Table of films with (10-10) faces that contain oxygen: mean nearest-neighbour distance and surface energy

This table covers 12 films with (10-10) faces that contain oxygen. For each, the mean nearest-neighbour distance and surface energy were computed with PET-OMat-S. UPET 0.3.1 was used.

```
crystal            crystal structure    film  mean nearest-neighbour distance (Å)  surface energy (J/m²)
MgNiO2(10-10)                   R-3m   5.2 Å                               1.9445                   2.16
Mg2CdO3(10-10)                 P-3m1  10.8 Å                               2.0480                   2.16
Ti2O(10-10)                CdI2 type   5.2 Å                               2.0365                   2.11
CrAgO2(10-10)                   R-3m   4.4 Å                               1.9602                   1.90
KAlMo2O8(10-10)                P-3m1   9.7 Å                               1.8156                   1.80
BeO(10-10)                  wurtzite   9.3 Å                               1.5961                   1.33
Ce2ZrO6(10-10)                 P-3m1   6.5 Å                               2.1186                   1.12
MgCd2O3(10-10)                 P-3m1   5.6 Å                               2.0664                   1.08
Mg2Zn3CdO6(10-10)               P31m   9.9 Å                               1.9685                   1.07
GaInO3(10-10)               P6_3/mmc  11.5 Å                               1.9960                   0.89
ZnO(10-10)                  wurtzite   8.5 Å                               1.9272                   0.86
BaZnO2(10-10)                 P3_121   6.8 Å                               2.0819                   0.74
```

The surface energy and the mean nearest-neighbour distance are not related in any clear way here. A mean surface energy of 0.89 J/m² is obtained for the 3 crystals that contain zinc. The remaining crystals give 1.62 J/m².